The table below lists minimum optical phonon frequency and elastic constant C13 for 9 crystals of space group P3m1, all calculated with PET-OMat-S in UPET.

```
crystal   min. optical phonon at Γ (cm⁻¹)  C13 (GPa)
HfVWC3                              94.13     179.28
TiNbV2N4                           127.72     120.74
ScIn2N3                             51.43      87.41
ZrSi5C6                             48.91      60.78
MgGeN2                             143.67      51.40
Si5Sn3C4                            14.47      46.57
Ge6SnPb                             22.62      36.39
CdPbSe2                             20.83      27.11
Zn2AsI                              47.39      23.78
```

Of the crystals listed, MgGeN2 has the highest minimum optical phonon frequency, 143.67 cm⁻¹, and Si5Sn3C4 the lowest, 14.47 cm⁻¹. A higher minimum optical phonon frequency goes, on the whole, with a higher elastic constant C13.

Zn2AsI runs against this tendency: its minimum optical phonon frequency of 47.39 cm⁻¹ is higher than that of Si5Sn3C4 (14.47 cm⁻¹), yet its elastic constant C13, 23.78 GPa, is lower than the 46.57 GPa of Si5Sn3C4. Split by whether they contain nitrogen, the crystals give mean minimum optical phonon frequencies of 107.61 cm⁻¹ for the 3 that do and 41.39 cm⁻¹ for the others.